Below, the defect formation energy, outward shift of the neighbours and maximum shift of a host atom are listed for 8 point defects in crystals that contain tantalum. These values were obtained from calculations with SevenNet-l3i5 in SevenNet 0.13.0.

```
crystal  crystal structure                                                      defect  defect formation energy (eV)  mean outward shift of neighbours (Å)  max. shift of a host atom (Å)
TaS2                     –                   S-on-Ta antisite, sheet, cell of 36 atoms                           6.2                                 0.232                          0.276
TaRuSb        half-Heusler                         Sb-on-Ta antisite, cell of 24 atoms                           1.1                                 0.049                          0.049
TaNbN2                  Pm                   N vacancy (site 3 of 6), cell of 23 atoms                           3.7                                 0.021                          0.051
TiTaB4              P6/mmm                                Ti vacancy, cell of 23 atoms                           3.7                                 0.003                          0.016
TaSnS2            P6_3/mmc                                Ta vacancy, cell of 31 atoms                           3.9                                 0.000                          0.145
TaNbRu6               C2/m  Ru vacancy (next to 1 Nb, 8 Ru and 3 Ta), cell of 31 atoms                           1.5                                -0.066                          0.256
TaNbGa6               C2/m  Ga vacancy (next to 8 Ga, 1 Nb and 3 Ta), cell of 23 atoms                           1.1                                -0.067                          0.185
TaW              CsCl type                                 W vacancy, cell of 31 atoms                           2.5                                -0.071                          0.071
```

The largest maximum shift of a host atom in the table is found for the S-on-Ta antisite in TaS2 (0.276 Å), and the smallest for the Ti vacancy in TiTaB4 (0.016 Å). When the crystals are compared by defect formation energy and by maximum shift of a host atom, no clear connection between the two is found.

Only neutral defects were considered, and their energies were obtained for atoms exchanged with the pure elements.